Calculated density and volume per atom of crystals of three elements

For 8 crystals of three elements, the density and volume per atom were calculated with PBE, using SIESTA. The results are given in the table below. The column of mean atomic mass requires no calculation, as it is determined by the formula.

| crystal | structure | density (g/cm³) | mean atomic mass (u) | volume per atom (Å³) |
|---|---|---|---|---|
| Ti2SiGe3 | C2 | 5.983 | 57.0 | 15.807 |
| YTaO4 | P2/c | 7.365 | 55.6 | 12.546 |
| VMoP2 | P3m1 | 6.149 | 52.2 | 14.099 |
| NbInN2 | P4/mmm | 7.965 | 58.9 | 12.286 |
| VW2Si6 | Fmmm | 8.024 | 65.2 | 13.501 |
| Cu2BrF | Pmmn | 5.886 | 56.5 | 15.938 |
| Zr2MoN3 | I4/mmm | 7.648 | 53.4 | 11.595 |
| In2BP3 | P3m1 | 4.255 | 55.6 | 21.681 |

Crystals with a higher density tend to have a smaller volume per atom. The tendency does not hold for every pair. For VW2Si6, the density is higher than for Zr2MoN3 (8.024 g/cm³ and 7.648 g/cm³), but the volume per atom is larger (13.501 Å³ and 11.595 Å³). The greater density of VW2Si6 compared with Zr2MoN3 arises because its atoms are heavier on average (65.2 u against 53.4 u). This outweighs its larger volume per atom, as density is the mean atomic mass divided by the volume per atom.